The table lists longitudinal speed of sound, Poisson's ratio and volume per atom for 7 crystals that contain tin, calculated with LDA in the unnamed code.

| crystal | longitudinal speed of sound (km/s) | Poisson's ratio | volume per atom (Å³) |
|---|---|---|---|
| Si7GeSnC7 (R3m) | 9.144 | 0.222 | 11.9 |
| SrSn2PbO6 (P4/mmm) | 6.165 | 0.268 | 13.1 |
| GeSnPb2Se4 (P4/mmm) | 3.803 | 0.254 | 25.7 |
| SnTe (R3m) | 3.735 | 0.233 | 30.3 |
| MoSn2 (P6_222) | 5.111 | 0.260 | 18.7 |
| Si7Ge3SnC5 (Cm) | 7.367 | 0.249 | 14.0 |
| Sn2SeS3 (R-3m) | 4.004 | 0.240 | 23.2 |

The table gives no clear connection between volume per atom and Poisson's ratio. The highest Poisson's ratio in the table belongs to SrSn2PbO6 (0.268), the lowest to Si7GeSnC7 (0.222).